## Point defects in crystals that contain silicon: maximum atomic spin moment and gap between filled and empty levels

What follows is a table of 10 point defects in crystals that contain silicon, each given with its maximum atomic spin moment and gap between filled and empty levels. None of these figures was measured: they come from calculations with PBE, carried out in SIESTA 5.4.2. Before these calculations, the structures were relaxed with a different method, r2SCAN.

| crystal | crystal structure | defect | max. spin moment of an atom (μB) | gap between filled and empty levels (eV) |
|---|---|---|---|---|
| KAlSiO4 | P6_3 | 4.17% N | 0.78 | 0.000 |
| SiGe5N8 | I-4 | N interstitial, cell of 29 atoms | 0.39 | 0.317 |
| CrSiTe3 | – | Cr-on-Si antisite, sheet, cell of 30 atoms | 3.15 | 0.233 |
| Si5Ge7N16 | P1 | N interstitial, cell of 29 atoms | 0.38 | 0.665 |
| Si3Ge3N8 | C2 | Nb-doped, cell of 28 atoms | 0.68 | 0.000 |
| Si3N4 | I-43d | Al-doped, cell of 28 atoms | 0.09 | 0.000 |
| SiGe3O8 | P2/m | Ge vacancy (site 2 of 2), cell of 47 atoms | 0.59 | 0.000 |
| Mg2SiGeN4 | I-4 | Mg vacancy (site 2 of 2), cell of 39 atoms | 0.35 | 0.000 |
| Si2GeN4 | P1 | N vacancy (site 8 of 16), cell of 27 atoms | 0.30 | 0.519 |
| ScInSi2O7 | C2 | Si vacancy, cell of 32 atoms | 1.03 | 0.047 |

The largest maximum atomic spin moment in the table belongs to the Cr-on-Si antisite in CrSiTe3 (3.15 μB), the smallest to Al-doped Si3N4 (0.09 μB). The maximum atomic spin moment does not appear to follow the gap between filled and empty levels in any recognisable way here.